The maximum zone-centre phonon frequency without LO shift, minimum optical phonon frequency and effective electron mass of 8 crystals of space group P3m1 are collected here. Each value is the result of a calculation with PBE in VASP 6.6.1.

| crystal | max. phonon at Γ, no LO shift (cm⁻¹) | min. optical phonon at Γ (cm⁻¹) | electron mass (mₑ) |
|---|---|---|---|
| Zn4Te2SeS | 290.7 | 31.58 | 0.10 |
| AlGaB2N4 | 1167.5 | 134.69 | 0.48 |
| LiAlS2 | 553.8 | 88.32 | 0.27 |
| CuScO2 | 585.7 | -106.20 | 0.48 |
| MgZn2O3 | 565.1 | 80.10 | 0.22 |
| Mg4Te2SeS | 348.5 | 31.67 | 0.21 |
| LaInS3 | 258.4 | 11.07 | 0.29 |
| Cd4Te3Se | 172.9 | 19.71 | 0.05 |

The 3 crystals that contain selenium have a mean effective electron mass of 0.12 mₑ. For the others, the mean is 0.35 mₑ. In most pairs of crystals, the one with the higher maximum zone-centre phonon frequency without LO shift also has the larger effective electron mass. Not every crystal fits. MgZn2O3 has the higher maximum zone-centre phonon frequency without LO shift (565.1 cm⁻¹, against 258.4 cm⁻¹ for LaInS3) but the smaller effective electron mass (0.22 mₑ, against 0.29 mₑ).

Read a negative frequency in the table as an imaginary one. Its presence means this form of the structure is not stable. Calculations of this kind do not show whether all of these crystals can be made. Some of them exist only on paper.